Density of states near the Fermi level and substitution energy for point defects in crystals that contain sulfur

For 12 point defects in crystals that contain sulfur, density of states near the Fermi level and substitution energy were calculated with PBE+D3(BJ), using VASP 6.6.1.

\begin{tabular}{lrrrr}
\hline
crystal & crystal structure & defect & DOS within 0.4 eV of the Fermi level (states/eV per atom) & substitution energy (eV) \\
\hline
Pt2Se3S & P3m1 & P-doped, cell of 24 atoms & 0.23 & 0.259 \\
ZrPdWS6 & Cm & Bi-doped, cell of 27 atoms & 0.24 & 1.046 \\
Hf2TeSe2S & P3m1 & Br-doped, +1.2\% biaxial strain in the (0001) plane, cell of 24 atoms & 0.26 & 0.425 \\
Ta2CS2 & R-3m & Bi-doped, cell of 35 atoms & 0.27 & 2.094 \\
PtSeS & P-3m1 & Cl-doped, cell of 24 atoms & 0.27 & 0.551 \\
NbWS4 & P-6m2 & Bi-doped, cell of 24 atoms & 0.29 & 1.915 \\
NbWSe2S2 & P3m1 & Cr-doped, cell of 24 atoms & 0.30 & 1.068 \\
VWS4 & P-6m2 & Cr-doped, cell of 24 atoms & 0.30 & 0.575 \\
Ti2Se3S & P3m1 & I-doped, cell of 24 atoms & 0.34 & 0.061 \\
ReSnS4 & P-6m2 & Sb-doped, cell of 24 atoms & 0.34 & 0.338 \\
TiVS4 & P-3m1 & Ga-doped, −2.4\% biaxial strain in the (0001) plane, cell of 24 atoms & 0.39 & 2.606 \\
NbSbS4 & P-6m2 & I-doped, cell of 24 atoms & 0.55 & -0.571 \\
\hline
\end{tabular}

Sorting by the substitution energy leaves the density of states near the Fermi level without a clear pattern. Mean density of states near the Fermi level: 0.38 states/eV per atom for the 3 crystals that contain niobium, 0.29 states/eV per atom for the rest.

The defects carry no charge. Atoms removed or added are exchanged with the pure elements.